# Density and volume per atom of crystals that contain bromine

We calculated the density and volume per atom of 9 crystals that contain bromine at the PBE level with the unnamed code. The values are listed in the table below. We note that the mean atomic mass follows from the composition and was not computed.

```
crystal	mean atomic mass (u)	density (g/cm³)	volume per atom (Å³)
CsPb2Br5 (I4/mcm)	118.4	5.28	37.2
Sn3Br (P4/mmm)	109.0	6.37	28.4
CsBr (zinc blende)	106.4	2.57	68.7
BaBr3 (P6_3/mmc)	94.3	4.92	31.8
Nb2Br (I4_1/amd)	88.6	7.41	19.9
GeSBr (P4/nmm)	61.5	4.19	24.4
Mg3MoBr2 (P4/mmm)	54.8	3.12	29.2
Si3Br (Fm-3m)	41.0	3.81	17.9
B2Br (P6_222)	33.8	3.41	16.5
```

The values of volume per atom span the interval between 16.5 Å³, for B2Br, and 68.7 Å³, for CsBr. On the whole, the volume per atom tends to be larger where the mean atomic mass is higher. The trend does not hold for Sn3Br and BaBr3. The mean atomic mass is higher for Sn3Br (109.0 u) than for BaBr3 (94.3 u), but the volume per atom of Sn3Br, 28.4 Å³, is smaller than the 31.8 Å³ of BaBr3. The same departure from the trend is seen for Nb2Br and Mg3MoBr2: the mean atomic mass is higher for Nb2Br (88.6 u) than for Mg3MoBr2 (54.8 u), but the volume per atom of Nb2Br (19.9 Å³) is smaller than that of Mg3MoBr2 (29.2 Å³). Calculations with PBE generally overestimate volumes slightly, which leads to densities somewhat below the measured ones.